# Calculated volume per atom, formation energy and density for crystals that contain sulfur

The following table gives calculated volume per atom, formation energy and density for 9 crystals that contain sulfur. The calculations used PET-OMat-S+D3(BJ) and were carried out with UPET.

```
crystal	volume per atom (Å³)	formation energy (eV/atom)	density (g/cm³)
Hg4Te3S (P-43m)	32.740	-0.0992	7.7
Bi4Se5S (Pm)	27.924	-0.4008	7.5
Mo2Se3S (P2/m)	19.164	-0.7648	6.7
Hf3SeS5 (Cm)	22.076	-1.6444	6.5
Zn3Cd8HgSe10S2 (P1)	26.582	-0.5568	5.6
Cd5PbTeSe2S3 (Cm)	29.314	-0.5041	5.4
GaIn3Se3S (Pm)	27.295	-0.5253	5.2
In2SeS (Pnma)	27.965	-0.5433	5.1
Al5AuS8 (F-43m)	18.124	-1.0418	3.9
```

Of the crystals listed, Hg4Te3S has the highest formation energy (-0.0992 eV/atom) and Hf3SeS5 the lowest (-1.6444 eV/atom). Across the table, the formation energy mostly rises with the volume per atom, though not in every case. One case that departs from this is Hf3SeS5, whose volume per atom of 22.076 Å³ exceeds the 19.164 Å³ of Mo2Se3S, while its formation energy of -1.6444 eV/atom is lower than the -0.7648 eV/atom of Mo2Se3S.